The table gives mean nearest-neighbour distance, surface energy and work function for 16 films with (111) faces, calculated with LDA in VASP 6.6.1.

| crystal | crystal structure | film | mean nearest-neighbour distance (Å) | surface energy (J/m²) | work function (eV) |
|---|---|---|---|---|---|
| YSn3(111) | Cu3Au type | 10.6 Å | 3.1092 | 0.6 | 4.115 |
| Fe(111) | bcc | 12.7 Å | 2.3074 | 3.5 | 4.557 |
| Sn(111) | fcc | 8.2 Å | 3.1549 | 0.5 | 3.935 |
| Ni(111) | fcc | 4.0 Å | 2.3817 | 2.5 | 5.451 |
| Ru(111) | fcc | 13.0 Å | 2.6029 | 2.9 | 5.385 |
| LuMg3(111) | Cu3Au type | 7.8 Å | 3.1555 | 1.0 | 3.776 |
| PtSn2(111) | fluorite | 15.1 Å | 2.7471 | 0.7 | 4.318 |
| Au(111) | fcc | 9.3 Å | 2.8602 | 1.1 | 5.605 |
| W(111) | bcc | 4.6 Å | 2.4474 | 3.9 | 4.280 |
| Mg3Cd(111) | Cu3Au type | 10.0 Å | 3.0524 | 0.6 | 4.077 |
| CoSi2(111) | fluorite | 18.3 Å | 2.2798 | 1.8 | 5.277 |
| LuIn3(111) | Cu3Au type | 10.3 Å | 3.1033 | 0.9 | 4.314 |
| InPd3(111) | Cu3Au type | 6.8 Å | 2.7450 | 1.5 | 5.069 |
| FeNi3(111) | Cu3Au type | 8.0 Å | 2.3866 | 2.5 | 5.452 |
| NiSi2(111) | fluorite | 12.4 Å | 2.3011 | 1.3 | 4.689 |
| AuSn2(111) | fluorite | 11.5 Å | 2.8383 | 0.5 | 4.306 |

Fe(111) and NiSi2(111) have nearly the same mean nearest-neighbour distance, 2.3074 Å and 2.3011 Å, but clearly different surface energies, 3.5 J/m² and 1.3 J/m². Mean nearest-neighbour distance and surface energy tend to move in opposite directions in this table. An exception is LuMg3(111). Its mean nearest-neighbour distance, 3.1555 Å, is larger than that of AuSn2(111), 2.8383 Å, but its surface energy, 1.0 J/m², is higher than the 0.5 J/m² of AuSn2(111).